Calculated work function and density of states near the Fermi level of films that contain copper

The table below lists the work function and density of states near the Fermi level of 6 films that contain copper, as calculated with rSCAN in GPAW 26.7.0. All structures had first been relaxed with PBEsol, and the calculations were then done on them.

```
crystal         crystal structure                    film  work function (eV)  DOS within 0.2 eV of the Fermi level (states/eV per atom)
Al2Cu(110)           antifluorite                  10.1 Å                 4.6                                                      0.320
TaAlCuIr(110)                   –  8 Å, Ta at the surface                 4.4                                                      0.530
Cu2SeBr(11-20)                R3m                   3.9 Å                 5.6                                                      0.922
LaCu2Si2(100)              I4/mmm                   8.2 Å                 4.0                                                      0.453
Al3Cu(10-10)                P-3m1                   9.7 Å                 4.2                                                      0.299
NiCu5(110)                 P4/mmm                   3.6 Å                 4.9                                                      0.710
```

On the whole, the density of states near the Fermi level is higher where the work function is larger, though the tendency is not without exceptions. Not every pair fits, however. For Al2Cu(110) and TaAlCuIr(110) the work function is 4.6 eV and 4.4 eV, and the density of states near the Fermi level is 0.320 states/eV per atom and 0.530 states/eV per atom, so the larger work function here goes with the lower density of states near the Fermi level.

Among the crystals listed, 3 contain aluminium. Their density of states near the Fermi level averages 0.383 states/eV per atom, compared with 0.695 states/eV per atom for the others. Of all the crystals listed, Cu2SeBr(11-20) has the highest density of states near the Fermi level (0.922 states/eV per atom) and Al3Cu(10-10) the lowest (0.299 states/eV per atom).